# Calculated maximum gap near the Fermi level and distance to the site's neighbours of point defects in crystals that contain silicon

Using VASP, the maximum gap near the Fermi level and distance to the site's neighbours of 12 point defects in crystals that contain silicon were calculated with PBEsol. The results are tabulated below.

| crystal | crystal structure | defect | max. gap near the Fermi level (eV) | mean distance to neighbours (Å) |
|---|---|---|---|---|
| SiO2 | C2 | F-doped, cell of 24 atoms | 3.47 | 2.085 |
| Mg2SiGeN4 | Pc | 6.25% S | 3.04 | 2.208 |
| Si7Ge5N16 | P1 | Ce-doped, cell of 28 atoms | 1.50 | 2.170 |
| Si3Sn3N8 | C2 | Ga-doped, cell of 28 atoms | 1.18 | 1.979 |
| SiSn5C6 | P31m | N-doped, cell of 36 atoms | 1.10 | 2.166 |
| ZnSiN2 | R3m | Ge-doped, −1.2% biaxial strain in the (0001) plane, cell of 28 atoms | 1.09 | 2.221 |
| ZrSiC2 | R3m | In-doped, cell of 28 atoms | 1.03 | 2.295 |
| SiC | P3m1 | 5% B | 1.03 | 1.947 |
| Ni2SiO4 | spinel | Al-doped, cell of 28 atoms | 0.55 | 1.800 |
| HfSiC2 | P3m1 | Nb-doped, cell of 48 atoms | 0.51 | 2.038 |
| Si7Ge | R3m | P-doped, cell of 32 atoms | 0.33 | 2.344 |
| Cu2HgSiS4 | Pmn2_1 | In-doped, cell of 32 atoms | 0.30 | 2.632 |

The distance to the site's neighbours ranges from 1.800 Å for Al-doped Ni2SiO4 to 2.632 Å for In-doped Cu2HgSiS4. Across the table, the maximum gap near the Fermi level shows no clear dependence on the distance to the site's neighbours. The crystals Mg2SiGeN4 with 6.25% S and Ge-doped ZnSiN2 have nearly the same distance to the site's neighbours (2.208 Å and 2.221 Å) but clearly different values of maximum gap near the Fermi level (3.04 eV and 1.09 eV).